The 16 crystals of space group Pm in the table below are compared by their formation energy, mean nearest-neighbour distance and density. Every entry is a calculated value, obtained with LDA as implemented in VASP 6.6.1.

| crystal | formation energy (eV/atom) | mean nearest-neighbour distance (Å) | density (g/cm³) |
|---|---|---|---|
| InSb3Te5Se | -0.177 | 2.94 | 6.7 |
| Zr4Sb5P3 | -0.687 | 2.77 | 7.1 |
| Cu3Ag3Sn2 | 0.032 | 2.71 | 10.0 |
| AlGaIn2Sb3As | -0.120 | 2.61 | 5.4 |
| AlIn4SbAsP3 | -0.184 | 2.53 | 5.0 |
| MgZnCd4Se6 | -0.665 | 2.53 | 5.4 |
| GaIn5As3P3 | -0.219 | 2.50 | 5.3 |
| GaIn5As2P4 | -0.221 | 2.48 | 5.1 |
| CdFeSb2S2 | -0.277 | 2.38 | 6.7 |
| La2LuYO6 | -3.896 | 2.23 | 7.6 |
| YSc6InN8 | -1.968 | 2.20 | 5.3 |
| LaLu2YO6 | -3.955 | 2.19 | 8.5 |
| Y2ScGaN4 | -1.519 | 2.05 | 5.0 |
| ZnSnN2 | -0.194 | 2.02 | 6.7 |
| ScAl2GaN4 | -1.497 | 1.91 | 4.1 |
| HfMoO5 | -2.877 | 1.86 | 6.8 |

Within this set, mean nearest-neighbour distance and density vary without an evident link. Although their mean nearest-neighbour distances are almost equal (2.20 Å for YSc6InN8, 2.19 Å for LaLu2YO6), the two differ markedly in density, at 5.3 g/cm³ and 8.5 g/cm³.